**Calculated distance to the site's neighbours and change in volume per atom of point defects in crystals that contain molybdenum**

Calculations with PET-MAD-S 1.6 in UPET 0.3.1 gave the distance to the site's neighbours and change in volume per atom of 18 point defects in crystals that contain molybdenum, which the table reports.

| crystal | crystal structure | defect | mean distance to neighbours (Å) | change in volume (%) |
|---|---|---|---|---|
| ZrAlMoN3 | I4mm | 6.67% S | 2.4167 | 3.667 |
| WMo6C7 | P-6m2 | 5.56% V | 2.1772 | -0.545 |
| Mo3Sb7 | Im-3m | 7.14% As | 2.7340 | -1.552 |
| WMoSi3Ge | P4mm | Sn-doped, cell of 24 atoms | 2.7425 | 3.115 |
| Mo5Ge3 | I4/mcm | 16.7% In | 2.7458 | 3.567 |
| WMo2 | I4/mmm | Ti-doped, cell of 27 atoms | 2.7572 | -0.154 |
| TaMoN | P4/nmm | O-doped, cell of 24 atoms | 2.2661 | 0.202 |
| WMoC2 | Pmm2 | N-doped, cell of 32 atoms | 2.2013 | -0.279 |
| WMo | CsCl type | 12.5% Nb | 2.7609 | 0.406 |
| ZrMo2 | I4_1/amd | Hf-doped, −0.8% biaxial strain in the (001) plane, cell of 24 atoms | 3.1555 | -0.288 |
| MoSiC2 | P3m1 | N-doped, cell of 48 atoms | 1.9916 | -0.399 |
| MoSi2 | P6_222 | In-doped, cell of 27 atoms | 2.7117 | 2.911 |
| Au3Pt3Mo2 | P4mm | 16.7% Zn | 2.8288 | -1.420 |
| WMoN2 | P6_3/mmc | O-doped, cell of 32 atoms | 2.2516 | 0.322 |
| Mo3Si | Pm-3n | Bi-doped, cell of 32 atoms | 2.8524 | 2.235 |
| TaW2Mo2N5 | P3m1 | O-doped, cell of 40 atoms | 2.2965 | 0.572 |
| TaMo | Cmmm | 6.25% Mn | 2.7474 | -0.988 |
| Ti3MoSi8 | Imm2 | Hf-doped, cell of 60 atoms | 2.7022 | 0.731 |

No consistent trend connects the distance to the site's neighbours with the change in volume per atom here. The 3 crystals that contain carbon have a mean distance to the site's neighbours of 2.1234 Å, the others a mean of 2.6646 Å.